The transverse speed of sound, band gap and lattice parameter a of 11 crystals of space group Fm-3m that contain platinum have been calculated with PBEsol, using VASP 6.6.1. The results are collected in the following table.

\begin{tabular}{lrrr}
\hline
crystal & transverse speed of sound (km/s) & band gap (eV) & a (Å) \\
\hline
Tl2PtCl6 & 1.3 & 1.46 & 9.685 \\
Cs2PtCl6 & 1.3 & 1.96 & 10.196 \\
Rb2PtCl6 & 1.4 & 1.80 & 9.884 \\
K2PtCl6 & 1.5 & 1.70 & 9.712 \\
AuPt7 & 1.8 & 0.00 & 7.870 \\
Na2PtH6 & 2.0 & 3.35 & 7.236 \\
ZnPt6Sn & 2.1 & 0.00 & 7.886 \\
CuPt7 & 2.1 & 0.00 & 7.760 \\
CoPt7 & 2.1 & 0.00 & 7.756 \\
LiPt7 & 2.2 & 0.00 & 7.748 \\
Cu6AuPt & 2.3 & 0.00 & 7.379 \\
\hline
\end{tabular}

Where the lattice parameter a is larger, the transverse speed of sound is mostly lower. Against the trend, a larger lattice parameter a is found for ZnPt6Sn than for Na2PtH6 (7.886 Å and 7.236 Å), whereas the transverse speed of sound of ZnPt6Sn is higher: 2.1 km/s, compared with 2.0 km/s. The transverse speed of sound is seen to fall at every step of the series K2PtCl6 1.5 km/s, Rb2PtCl6 1.4 km/s, Cs2PtCl6 1.3 km/s, in which a single element is replaced by the next one down its group.